Below are 9 crystals of space group P6_3/mmc. Their minimum optical phonon frequency and mean nearest-neighbour distance come from PET-MAD-S 1.6 calculations run in UPET.

```
crystal	min. optical phonon at Γ (cm⁻¹)	mean nearest-neighbour distance (Å)
LiAuTe	-88	2.8809
K2InAs	-64	3.2528
BaZrTe3	-46	3.0985
TaGe	16	2.5337
Ti3AlGe2	63	2.5756
RbF	64	2.7310
Nb4SiC3	67	2.2771
Ti4SiC3	75	2.1882
CaCuN	120	2.2862
```

The highest minimum optical phonon frequency in the set belongs to CaCuN at 120 cm⁻¹, the lowest to LiAuTe at −88 cm⁻¹. As a tendency, the crystals with the larger mean nearest-neighbour distances are those with the lower minimum optical phonon frequencies, with some exceptions. Compare RbF and TaGe: the mean nearest-neighbour distance is 2.7310 Å for RbF and 2.5337 Å for TaGe, while the minimum optical phonon frequency is 64 cm⁻¹ and 16 cm⁻¹. So here the larger mean nearest-neighbour distance goes with the higher minimum optical phonon frequency.

Negative entries in the phonon table are the usual way of writing imaginary frequencies. An imaginary frequency means the structure, as given, is not stable.